### Crystals of three elements: density of states near the Fermi level and Fermi velocity

The following table holds calculated values. It gives the density of states near the Fermi level and Fermi velocity for 6 crystals of three elements. The calculations used rev-vdW-DF2 in VASP. The crystal structures had been relaxed beforehand with a different method, r2SCAN. The formula of each crystal gives its mean atomic mass. No calculation is involved in that value.

| crystal | structure | DOS within 0.2 eV of the Fermi level (states/eV per atom) | mean atomic mass (u) | mean Fermi velocity (×10⁵ m/s) |
|---|---|---|---|---|
| GaSnTe2 | P4/mmm | 0.55 | 111 | 5.990 |
| Cd2AsBr | P-6m2 | 0.26 | 95 | 4.340 |
| Cd2AsI | P-6m2 | 0.24 | 107 | 4.836 |
| Cu2AgSn | P-6m2 | 0.41 | 88 | 9.501 |
| TaSiC2 | R3m | 0.39 | 58 | 3.643 |
| Cd2AsCl | P-6m2 | 0.29 | 84 | 3.905 |

Cu2AgSn has the highest Fermi velocity in the table, at 9.501 ×10⁵ m/s. TaSiC2 has the lowest, at 3.643 ×10⁵ m/s. Where the mean atomic mass is higher, the Fermi velocity is usually higher too. Cd2AsI and Cu2AgSn go against this tendency. The mean atomic mass of Cd2AsI is higher, at 107 u against 88 u. Yet its Fermi velocity is lower, at 4.836 ×10⁵ m/s against 9.501 ×10⁵ m/s. The 3 crystals that contain cadmium have a mean Fermi velocity of 4.360 ×10⁵ m/s. The remaining crystals have a mean of 6.378 ×10⁵ m/s. Take Cd2AsCl 3.905 ×10⁵ m/s, Cd2AsBr 4.340 ×10⁵ m/s, Cd2AsI 4.836 ×10⁵ m/s. These crystals differ in one element only, which moves down its group. The Fermi velocity rises every time.